Band gap, volume per atom and density in a set of crystals that contain zinc

We calculated the band gap, volume per atom and density of 12 crystals that contain zinc with PBE, using VASP. The table shows the results.

```
crystal,band gap (eV),volume per atom (Å³),density (g/cm³)
Zn2AlPt3 (P4/mmm),0.00,14.7,14.03
TaMnZn (Ama2),0.00,14.1,11.82
Zn2FePd (P4/mmm),0.00,13.7,8.89
Zn2PbN2 (P-3m1),0.00,14.3,8.50
Y2ZnHg (Heusler),0.00,24.6,7.50
ZnGaHgSb2 (P2/m),0.00,26.7,7.19
ZnCdHg2S4 (P-42m),0.35,24.9,5.90
Zn3Cu2O5 (R3m),0.00,12.1,5.52
Na2ZnGeO4 (C2/m),1.76,10.8,4.76
BaZnBO3F (P-6),3.60,14.2,4.68
Mg4Zn4TeSe7 (Pm),1.05,26.0,4.14
SrZnS2 (R-3m),1.94,21.8,4.13
```

In this table, the volume per atom and the density show no clear relation. To obtain the density in g/cm³, the mean atomic mass in u is divided by the volume per atom in Å³, and the result is multiplied by 1.6605.

ZnGaHgSb2 has the largest volume per atom in the table, 26.7 Å³, and Na2ZnGeO4 has the smallest, 10.8 Å³. A similar volume per atom does not mean a similar density here: TaMnZn and BaZnBO3F have 14.1 Å³ and 14.2 Å³, but 11.82 g/cm³ and 4.68 g/cm³.